Table of ionisation energy and band gap: films that contain silicon

For 13 films that contain silicon, the ionisation energy and band gap given here were computed at the HSE06@PBE level using GPAW 26.7.0. All calculations start from structures relaxed with r2SCAN.

| crystal | crystal structure | film | ionisation energy (eV) | band gap (eV) |
|---|---|---|---|---|
| Si3N4(0001) | P6_3/m | 7.3 Å | 6.6 | 3.358 |
| SiGeO4(100) | Cmmm | 15.2 Å | 9.4 | 4.820 |
| SrGaSiH(11-20) | P3m1 | 6.3 Å | 4.1 | 0.414 |
| ZnSiN2(100) | Pna2_1 | 13.1 Å | 6.5 | 3.509 |
| SiC(10-10) | P6_3mc | 8.0 Å, H-capped | 5.6 | 3.775 |
| Si3Sn(010) | Fmm2 | 4.8 Å, H-capped | 5.3 | 1.663 |
| SiSn(10-10) | wurtzite | 3.7 Å, H-capped | 5.2 | 2.083 |
| SiGe2(101) | I4_1/amd | 11.6 Å, H-capped | 4.7 | 1.621 |
| Mg2Si(111) | antifluorite | 14.6 Å | 3.5 | 0.894 |
| Si3Ge(11-20) | R3m | 7.8 Å, H-capped | 5.0 | 1.829 |
| Si3Ge2Sn(11-20) | P3m1 | 6.0 Å, H-capped | 5.1 | 2.096 |
| Y2Si2O7(010) | P2_1/c | 10.8 Å | 7.7 | 5.840 |
| SiGe4(100) | C2/m | 5.7 Å, H-capped | 5.4 | 2.470 |

Crystals with a larger band gap tend to have a higher ionisation energy as well, although the trend is not without exceptions. One departure concerns SiC(10-10) and Si3N4(0001). The band gap is 3.775 eV for SiC(10-10) and 3.358 eV for Si3N4(0001), while the ionisation energy is 5.6 eV and 6.6 eV respectively, so the ionisation energy of SiC(10-10) is lower despite the larger band gap. A second departure is seen for Si3Ge2Sn(11-20) relative to Si3Sn(010): the band gap of Si3Ge2Sn(11-20) is larger, 2.096 eV versus 1.663 eV, whereas its ionisation energy is lower, 5.1 eV versus 5.3 eV. Of all entries, SiGeO4(100) shows the highest ionisation energy (9.4 eV). At the other end stands Mg2Si(111), with 3.5 eV.